The following table collects the calculated minimum optical phonon frequency and maximum zone-centre phonon frequency without LO shift of 18 crystals of space group P4/nmm. The calculations were carried out in GPAW at the PBE+D3(BJ) level.

```
crystal  min. optical phonon at Γ (cm⁻¹)  max. phonon at Γ, no LO shift (cm⁻¹)
HfSiSe                                97                                341.56
CuBr                                  64                                172.77
NaAgSe                                44                                187.52
ZrGeTe                                96                                245.35
CdO                                 -227                                448.14
ZnO                                 -200                                563.36
SnPbO2                                39                                484.49
HfSiTe                                71                                327.91
CuI                                   27                                159.07
CuSe                                 110                                240.63
AgI                                   36                                123.77
BaBiS2F                             -100                                363.39
CuCl                                  45                                249.36
PbO                                   81                                398.60
LiSbSe2                               10                                253.98
SnO                                  111                                454.21
BiClO                                 68                                466.89
FeS                                  255                                418.58
```

Within this table, the minimum optical phonon frequency and the maximum zone-centre phonon frequency without LO shift show no clear relation. The maximum zone-centre phonon frequency without LO shift ranges from 123.77 cm⁻¹ for AgI to 563.36 cm⁻¹ for ZnO.

The table reports imaginary phonon frequencies with a negative sign. A structure for which such a frequency appears is not stable in the form given.